Here we compare 8 films with (110) faces that contain carbon. For each, the table gives the surface energy and mean nearest-neighbour distance. These were calculated with PET-OMat-S, using UPET 0.3.1.

```
crystal,crystal structure,film,surface energy (J/m²),mean nearest-neighbour distance (Å)
LaC2(110),I4/mmm,14.0 Å,0.500,1.745
Si3C(110),Imm2,16.1 Å,1.399,1.902
Si2GeC(110),Pmn2_1,9.2 Å,1.366,2.015
Ta2CN(110),Cmc2_1,8.2 Å,2.604,2.146
Hf3C2N(110),I4/mmm,4.6 Å,1.583,2.189
HfTaC2(110),P4/mmm,4.5 Å,1.596,2.190
Ta2NbSiC2(110),I4mm,6.6 Å,1.640,2.196
ZrHfC2(110),P4/mmm,7.0 Å,1.666,2.283
```

The range of the surface energy runs from 0.500 J/m² for LaC2(110) to 2.604 J/m² for Ta2CN(110). The mean nearest-neighbour distance and the surface energy tend to go together. A larger mean nearest-neighbour distance mostly comes with a higher surface energy. Compare HfTaC2(110) with Ta2CN(110). The mean nearest-neighbour distance of HfTaC2(110) is larger, 2.190 Å against 2.146 Å. But the surface energy of HfTaC2(110) is lower, 1.596 J/m² against 2.604 J/m². The mean surface energy is 1.947 J/m² for the 3 crystals that contain tantalum. It is 1.303 J/m² for the others.